## Crystals of space group Pmmn: density and volume per atom from calculation

Using VASP 6.6.1 at the PBE level, the density and volume per atom were worked out for 18 crystals of space group Pmmn, as the table shows. The column of mean atomic masses derived from the formulas, not from the calculations.

| crystal | mean atomic mass (u) | density (g/cm³) | volume per atom (Å³) |
|---|---|---|---|
| Ba | 137.3 | 3.6 | 63.6 |
| Ag | 107.9 | 10.1 | 17.7 |
| NaOs | 106.6 | 8.0 | 22.2 |
| HfGe3 | 99.1 | 9.0 | 18.3 |
| Cd3C | 87.3 | 7.5 | 19.3 |
| DyMgF | 68.6 | 5.5 | 20.9 |
| KScSe2 | 60.5 | 3.8 | 26.8 |
| SrScS2 | 49.2 | 3.5 | 23.6 |
| LiSe | 43.0 | 4.0 | 17.9 |
| BAs | 42.9 | 4.6 | 15.4 |
| ZrB2 | 37.6 | 5.2 | 11.9 |
| ZnBe3Se | 34.3 | 4.0 | 14.1 |
| P | 31.0 | 2.7 | 18.9 |
| KNaHCl | 24.6 | 1.7 | 24.2 |
| Si3C | 24.1 | 2.7 | 15.0 |
| SiF | 23.5 | 1.8 | 21.3 |
| NaBe3 | 12.5 | 1.4 | 15.3 |
| Be | 9.0 | 1.9 | 7.9 |

At one end of the range was Ag, with a density of 10.1 g/cm³. At the other was NaBe3, with 1.4 g/cm³. Crystals with a higher mean atomic mass mostly had a higher density as well. The tendency did not hold for Ba and DyMgF. Although Ba had the higher mean atomic mass, 137.3 u against 68.6 u, its density was lower (3.6 g/cm³ against 5.5 g/cm³). At first sight Ba might have been expected to be the denser material, since its atoms were heavier. Each of them, however, occupied 63.6 Å³ against 20.9 Å³ in DyMgF. With density equal to mean atomic mass over volume per atom, that tipped the balance toward DyMgF. Averaged over the 3 crystals that contain beryllium, the density came to 2.4 g/cm³. For the others it was 4.9 g/cm³.